The values in the table come from LDA calculations in GPAW 26.7.0 and give the volume per atom and density of states near the Fermi level of 12 crystals that contain silicon.

```
crystal             volume per atom (Å³)  DOS within 0.2 eV of the Fermi level (states/eV per atom)
WSiO4 (F-43m)                     21.631                                                      0.786
Zr3Co3Si2Ge (P-6)                 14.209                                                      0.724
Ni3Si (Cu3Au type)                10.094                                                      0.520
GaSi (I-4m2)                      16.384                                                      0.416
ZrHfSiGe (Pmm2)                   17.517                                                      0.376
CoNiRuSi6 (Imm2)                  13.157                                                      0.338
YAl2Si2 (P-3m1)                   19.182                                                      0.323
TiBeSi (P6_3/mmc)                 12.087                                                      0.270
Si2GeC (R3m)                      14.440                                                      0.233
AuSiB (P6_3/mmc)                  13.495                                                      0.154
WSiGe (Cm)                        13.890                                                      0.150
SiGe2Pb (P-4m2)                   25.155                                                      0.085
```

Comparing the volume per atom with the density of states near the Fermi level, we see no consistent pattern in this table. Although Zr3Co3Si2Ge and Si2GeC share almost the same volume per atom (14.209 Å³ and 14.440 Å³), their density of states near the Fermi level is clearly different, 0.724 states/eV per atom and 0.233 states/eV per atom.

These results say nothing about whether each crystal can actually be synthesised. Some exist only as computed structures.